**Data set on crystals of space group P4/nmm, with density and minimum direct gap**

LDA calculations in Quantum ESPRESSO 7.5 gave the density and minimum direct gap listed here for 9 crystals of space group P4/nmm.

| crystal | density (g/cm³) | minimum direct gap (eV) |
|---|---|---|
| YClO | 4.913 | 4.699 |
| PbClF | 7.629 | 3.242 |
| RbLiS | 3.192 | 3.024 |
| KMgSb | 3.483 | 1.300 |
| LiBeAs | 3.683 | 1.297 |
| NaMgAs | 3.103 | 1.067 |
| BaCdPF | 5.938 | 0.941 |
| NaZnP | 3.774 | 0.810 |
| NaZnAs | 4.745 | 0.456 |

At the top of the range in density stood PbClF with 7.629 g/cm³, and at the bottom NaMgAs with 3.103 g/cm³. In this set, minimum direct gap and density appeared unrelated.

LDA usually gives volumes slightly smaller than measured, and so densities slightly too high.